## Results for point defects in crystals that contain nickel: distance to the site's neighbours and change in volume per atom

Each of the 9 point defects in crystals that contain nickel in the table was calculated with PET-OMat-S+D3(BJ) in UPET, and the columns give the resulting distance to the site's neighbours and change in volume per atom.

```
crystal,crystal structure,defect,mean distance to neighbours (Å),change in volume (%)
KNiPS4,P4_2/mnm,"Ca-doped, cell of 28 atoms",3.0472,-5.20
Sr2NiTeO6,I4/m,"Ba-doped, cell of 30 atoms",2.7670,1.50
NiPS3,C2/m,"Bi-doped, cell of 30 atoms",2.6948,0.92
CsNiCl3,P6_3/mmc,25% Cu,2.4716,0.79
NiIBr,R3m,"Cl-doped, cell of 24 atoms",2.4681,-0.81
NiCl2,R-3m,"12.5% Se, −4.5% biaxial strain in the (0001) plane",2.3512,-0.15
NiCu2,fluorite,"Co-doped, cell of 24 atoms",2.3321,0.24
KNiF3,cubic perovskite,"Au-doped, cell of 30 atoms",2.2704,4.86
NiO2,CdI2 type,"Cu-doped, cell of 27 atoms",1.9151,0.07
```

The distance to the site's neighbours ranges from 1.9151 Å for Cu-doped NiO2 to 3.0472 Å for Ca-doped KNiPS4. Sorting by change in volume per atom gives no clear order in distance to the site's neighbours.